Electronic permittivity and elastic constant C44, computed for crystals of space group Fm-3m

We calculated electronic permittivity and elastic constant C44 for 14 crystals of space group Fm-3m with PBE, using VASP 6.6.1, and put the results in the table below.

```
crystal     electronic relative permittivity  C44 (GPa)
Ba2HfTiO6                               5.49     103.43
SrTi2PbO6                               7.45     102.70
KLaTi2O6                                6.74     102.45
Ba2ZrTiO6                               5.66      97.51
NaLaTi2O6                               6.59      94.22
Sr2TiPbO6                               5.70      56.99
Na2LiAlF6                               1.94      38.53
Cs2AgAsCl6                              4.71      10.54
Cs2NaLaCl6                              2.65       6.82
Ag2SiF6                                 2.54       6.76
Cs2NiF6                                 2.27       6.60
Cs2LiLaI6                               3.64       5.95
Rb2TeBr6                                3.74       5.27
Cs2PbF6                                 2.14       4.26
```

In most cases, a crystal with a higher electronic permittivity also has a higher elastic constant C44. Rb2TeBr6 and Na2LiAlF6 don't follow the trend. The electronic permittivity of Rb2TeBr6 is 3.74, that of Na2LiAlF6 1.94, yet Rb2TeBr6 has the lower elastic constant C44: 5.27 GPa against 38.53 GPa. With electronic permittivity at 5.66 and 5.70, Ba2ZrTiO6 and Sr2TiPbO6 are practically twins there, but not in elastic constant C44, where they have 97.51 GPa and 56.99 GPa.